# Crystals that contain nitrogen: calculated mean nearest-neighbour distance and density

Calculated values of the mean nearest-neighbour distance and density for 11 crystals that contain nitrogen are summarized below. The calculations used LDA as implemented in CP2K 2026.2. The mean atomic mass needs no calculation, since it follows from the chemical formula alone.

| crystal | mean nearest-neighbour distance (Å) | density (g/cm³) | mean atomic mass (u) |
|---|---|---|---|
| PbCN2 (R-3m) | 1.57 | 6.4 | 61.8 |
| Al3BN4 (P3m1) | 1.74 | 3.4 | 18.5 |
| ScAl3N4 (P3m1) | 1.90 | 3.4 | 22.7 |
| ScAl6Ga4InN12 (P1) | 1.90 | 4.8 | 32.0 |
| ScAl3Ga2N6 (Cm) | 1.90 | 4.3 | 29.1 |
| YGa2N3 (P3m1) | 2.00 | 5.7 | 45.1 |
| Al10GaInP6N6 (P1) | 2.05 | 3.4 | 30.2 |
| AlGaPN (P222_1) | 2.05 | 4.0 | 35.4 |
| YAl5N6 (P-3m1) | 2.06 | 4.7 | 25.7 |
| Mg3NF3 (Pm-3m) | 2.10 | 3.2 | 20.6 |
| In3P2N (P3m1) | 2.34 | 5.4 | 70.1 |

The data give no clear sign that the mean nearest-neighbour distance depends on the density.